Listed below are 21 crystals that contain silver together with their longitudinal speed of sound and Grüneisen parameter. The values come from PBEsol calculations performed in Quantum ESPRESSO 7.5.

```
crystal       structure  longitudinal speed of sound (km/s)  Grüneisen parameter at 300 K
BaAgSF           P4/nmm                               4.045                         1.974
Al2CuAg            P2/m                               5.046                         2.275
NaAgCl2          P4/mmm                               3.802                         2.249
Li2AlAg           F-43m                               4.891                         1.469
AgPt             P4/mmm                               4.028                         2.576
LiAg2Si         Heusler                               4.548                         2.263
LiAlAg2         Heusler                               4.483                         1.979
TlAgTe             Pnma                               2.614                         2.029
Sc3Ag2Ir          P-3m1                               4.512                         1.910
Mg4Ag4Sb3As       P-43m                               3.888                         1.902
Ag3Sn        Cu3Au type                               3.742                         2.720
Y2AgAu          Heusler                               3.826                         1.913
Ag3Au        Cu3Au type                               3.756                         2.570
Al3Ag             P-6m2                               5.394                         2.187
YSc3Ag4           Im-3m                               4.409                         1.842
Y2TlAg          Heusler                               3.641                         1.640
Li3Ag        Cu3Au type                               3.658                         1.252
Ag3Pb        Cu3Au type                               3.167                         2.968
Cu3AgI4           P-43m                               3.203                         1.171
AlAg               R-3m                               4.798                         2.262
SrAgO2           P4/mmm                               5.218                         1.897
```

Within this table, knowing the Grüneisen parameter of a crystal gives little indication of its longitudinal speed of sound. The Grüneisen parameter is largest for Ag3Pb and smallest for Cu3AgI4, with values of 2.968 and 1.171 respectively.